Crystals that contain ruthenium: mean nearest-neighbour distance, elastic constant C11 and elastic constant C12

The table lists the mean nearest-neighbour distance, elastic constant C11 and elastic constant C12 of 10 crystals that contain ruthenium, calculated with SevenNet-0 in SevenNet 0.13.0. Such calculations cannot confirm that all of these crystals can be made. Some have so far existed only on paper.

| crystal | structure | mean nearest-neighbour distance (Å) | C11 (GPa) | C12 (GPa) |
|---|---|---|---|---|
| ScCd2Ru | Heusler | 2.91 | 72 | 88.71 |
| BaRuO3 | cubic perovskite | 2.20 | 187 | 115.23 |
| ZrPtRuSi2 | I-4m2 | 2.49 | 217 | 140.57 |
| ZrCoRuSi2 | I-4m2 | 2.45 | 222 | 137.41 |
| AlRu | CsCl type | 2.60 | 241 | 144.93 |
| Co6Ag5Ru3 | P3m1 | 2.58 | 242 | 147.22 |
| Al4CoNi2Ru | R-3m | 2.49 | 251 | 138.05 |
| Ga5Co2Ru3 | R-3m | 2.52 | 264 | 146.51 |
| Ti2Al3IrRu4 | P4mm | 2.61 | 288 | 167.61 |
| Ir3Ru7 | P-6m2 | 2.68 | 347 | 276.01 |

On the whole, the elastic constant C11 rises with the elastic constant C12. For AlRu and Al4CoNi2Ru the order is different: AlRu has the higher elastic constant C12 (144.93 GPa versus 138.05 GPa), while its elastic constant C11 (241 GPa) is lower than that of Al4CoNi2Ru (251 GPa).